PET-OMat-S calculations in UPET gave the Debye temperature and Young's modulus listed here for 7 crystals that contain tellurium.

| crystal | elastic Debye temperature (K) | Young's modulus (GPa) |
|---|---|---|
| Be4CdTe5 (I-4m2) | 271 | 75.17 |
| InCuTe2 (R-3m) | 185 | 50.81 |
| HgPb3Te4 (Pm-3m) | 148 | 44.17 |
| Li2AlGaTe2Se2 (P1) | 216 | 39.27 |
| CdHgTeSe (I-4m2) | 151 | 36.75 |
| CdAg2SiTe4 (Ama2) | 125 | 21.65 |
| CdNiTe2 (Cm) | 121 | 21.19 |

On the whole, the Debye temperature is higher where the Young's modulus is higher. InCuTe2 goes against this: its Young's modulus is higher than that of Li2AlGaTe2Se2 (50.81 GPa against 39.27 GPa), yet its Debye temperature is lower (185 K against 216 K). Of all entries, Be4CdTe5 has the highest Young's modulus (75.17 GPa) and CdNiTe2 the lowest Young's modulus (21.19 GPa).